# Calculated density of states near the Fermi level and Fermi velocity of crystals of two elements

Listed below are the density of states near the Fermi level and Fermi velocity of 9 crystals of two elements, as calculated with LDA (VWN) in FLEUR MaX-R8.1. For the crystal structures, a prior relaxation with rev-vdW-DF2 was used.

```
crystal            DOS within 0.2 eV of the Fermi level (states/eV per atom)  mean Fermi velocity (×10⁵ m/s)
CuO (wurtzite)                                                           1.2                            2.23
FeCl2 (P-3m1)                                                            0.8                            1.37
ReTe2 (R3m)                                                              0.8                            2.47
FeCl2 (R-3m)                                                             0.8                            1.38
MnTe2 (CdI2 type)                                                        0.8                            3.57
CuO (rock salt)                                                          0.7                            4.65
NbS2 (R-3m)                                                              0.6                            4.40
CrTe2 (P-3m1)                                                            0.5                            4.90
MoTe2 (CdI2 type)                                                        0.4                            3.30
```

A higher Fermi velocity usually comes with a lower density of states near the Fermi level in this table, with some exceptions. Against this tendency, CuO (rock salt) has a higher Fermi velocity than MoTe2 (4.65 ×10⁵ m/s against 3.30 ×10⁵ m/s) but a higher density of states near the Fermi level (0.7 states/eV per atom against 0.4 states/eV per atom).